We calculated the band gap, elastic constant C11, formation energy and effective electron mass of 16 crystals of space group R-3m with PBEsol in GPAW. The results are collected in the table below. Band gaps calculated with PBEsol are usually smaller than measured ones.

```
crystal   band gap (eV)  C11 (GPa)  formation energy (eV/atom)  electron mass (mₑ)
BaCdF4             3.83       86.9                     -2.9423               0.524
BaCdC2O6           2.76      142.3                     -1.8295               0.652
CsNaH2             1.99       21.2                     -0.1210               0.492
BaPbS2             1.67       85.9                     -1.3223               0.266
Sn2SeO3            1.60      129.3                     -1.2491               0.261
ZrTiO4             1.55      391.3                     -3.1602               0.917
CsLaTe2            1.50       46.0                     -1.4576               0.504
LaTlSe2            1.40       70.4                     -1.3836               1.010
LiScS2             1.34      139.2                     -1.8462               0.527
Ca2PCl             1.34       81.5                     -1.7102               0.458
Ca2AsCl            1.22       73.4                     -1.6787               0.444
LiBiTe2            1.01       67.5                     -0.5136               0.153
K4ZnAs2            0.78       30.8                     -0.4189               0.236
LiSbTe2            0.67       72.9                     -0.4408               0.147
K4CdBi2            0.43       22.0                     -0.3492               0.174
MgZnSe2            0.30      126.1                     -0.8147               0.216
```

ZrTiO4 has the highest elastic constant C11, 391.3 GPa. CsNaH2 has the lowest, 21.2 GPa. In general, the formation energy is lower where the elastic constant C11 is higher, although there are exceptions.

The tendency does not hold for Sn2SeO3 and Ca2PCl. For Sn2SeO3, the elastic constant C11 is 129.3 GPa and the formation energy is -1.2491 eV/atom. For Ca2PCl, they are 81.5 GPa and -1.7102 eV/atom. So Sn2SeO3 has the higher elastic constant C11 but the higher formation energy. Likewise, MgZnSe2 does not follow the tendency when set against CsLaTe2. With 126.1 GPa, MgZnSe2 has the higher elastic constant C11, while CsLaTe2 has 46.0 GPa. The formation energy of MgZnSe2, however, is higher: -0.8147 eV/atom, where CsLaTe2 has -1.4576 eV/atom.